For 6 crystals of the NiAs type, the phonon-limited resistivity at 300 K and density of states near the Fermi level were computed with ABINIT using PBEsol. The values are collected in the table below. The mean atomic mass is not a calculated result. It follows directly from the chemical formula.

```
crystal  resistivity from phonons at 300 K (μΩ cm)  mean atomic mass (u)  DOS within 0.2 eV of the Fermi level (states/eV per atom)
NbN                                           14.4                    53                                                        0.2
VP                                            31.3                    41                                                        0.6
WP                                            16.6                   107                                                        0.4
AuSn                                          11.0                   158                                                        0.3
NbC                                           33.5                    52                                                        0.5
TiS                                           37.9                    40                                                        0.6
```

Where the mean atomic mass is higher, the phonon-limited resistivity at 300 K is usually lower. Counter to this trend, the mean atomic mass of WP (107 u) is higher than that of NbN (53 u), and yet the phonon-limited resistivity at 300 K of WP (16.6 μΩ cm) is higher than that of NbN (14.4 μΩ cm). Consider NbN and NbC. Their mean atomic mass is practically the same, 53 u against 52 u, but their phonon-limited resistivity at 300 K is not, at 14.4 μΩ cm against 33.5 μΩ cm. No crystal in the table exceeds TiS in phonon-limited resistivity at 300 K (37.9 μΩ cm), and none falls below AuSn (11.0 μΩ cm).